# Results for oxygen vacancies: gap between filled and empty levels and defect formation energy

The following table holds 11 oxygen vacancies together with their gap between filled and empty levels and defect formation energy, all calculated by me with PBEsol in VASP 6.6.1.

```
crystal     crystal structure                                               defect  gap between filled and empty levels (eV)  defect formation energy (eV)
AlGaIn2O6                  Cm           O vacancy (next to 3 In), cell of 29 atoms                                     1.905                         2.620
Mg4Zn3O7                   Cm            O vacancy (site 1 of 7), cell of 27 atoms                                     1.784                         4.510
Y2Hf2O7                  C2/m            O vacancy (4-fold site), cell of 32 atoms                                     1.943                         6.700
Zn2Al3GaO8                 Cm            O vacancy (site 7 of 8), cell of 27 atoms                                     2.316                         4.087
Zn3AlInO6                 R3m            O vacancy (site 6 of 6), cell of 32 atoms                                     1.029                         4.175
MoPbO4                 I4_1/a                          O vacancy, cell of 23 atoms                                     0.018                         5.281
ScGa2InO6                P3m1           O vacancy (next to 4 Ga), cell of 29 atoms                                     0.424                         4.728
MgZnO2                   R-3m                          O vacancy, cell of 63 atoms                                     1.829                         5.162
Zn3BeO4                 I-42m                          O vacancy, cell of 31 atoms                                     1.629                         3.974
ZnGa2O4                spinel                          O vacancy, cell of 27 atoms                                     1.178                         4.980
MgGeO3                   C2/m  O vacancy (next to 3 Ge and 1 Mg), cell of 29 atoms                                     2.632                         4.317
```

- I looked for a connection between the defect formation energy and the gap between filled and empty levels but see none that is clear.
- Of the crystals in the table, 3 contain aluminium. Their mean defect formation energy is 3.627 eV, against 4.957 eV for the remaining ones.
- I find the highest defect formation energy for the O vacancy in Y2Hf2O7 (6.700 eV) and the lowest for the O vacancy in AlGaIn2O6 (2.620 eV).

I treat the defects as neutral and take the pure elements as the source and sink of exchanged atoms.